# Elemental crystals: calculated density of states near the Fermi level, Fermi velocity and volume per atom

The table below lists density of states near the Fermi level, Fermi velocity and volume per atom for 8 elemental crystals. All values were calculated with revPBE+D3(BJ) in CP2K 2026.2.

```
crystal,structure,DOS within 0.2 eV of the Fermi level (states/eV per atom),mean Fermi velocity (×10⁵ m/s),volume per atom (Å³)
Ag,fcc,0.256,14.46,16.60
Au,fcc,0.282,13.45,16.90
Ag,hcp,0.282,13.21,16.67
Al,fcc,0.360,14.82,15.07
Tl,hcp,0.437,11.01,29.56
In,hcp,0.475,13.27,26.14
Sn,fcc,0.513,15.59,26.53
La,hcp,1.770,3.87,36.54
```

At the two ends of the volume per atom range sit La, with 36.54 Å³, and Al, with 15.07 Å³. As a general tendency, the density of states near the Fermi level is higher in crystals whose volume per atom is larger.

For Au and Al the pattern is reversed: Au leads in volume per atom (16.90 Å³ against 15.07 Å³), yet its density of states near the Fermi level is lower (0.282 states/eV per atom against 0.360 states/eV per atom). On average, the volume per atom is 27.23 Å³ for the 4 crystals that have the hcp structure and 18.77 Å³ for the others.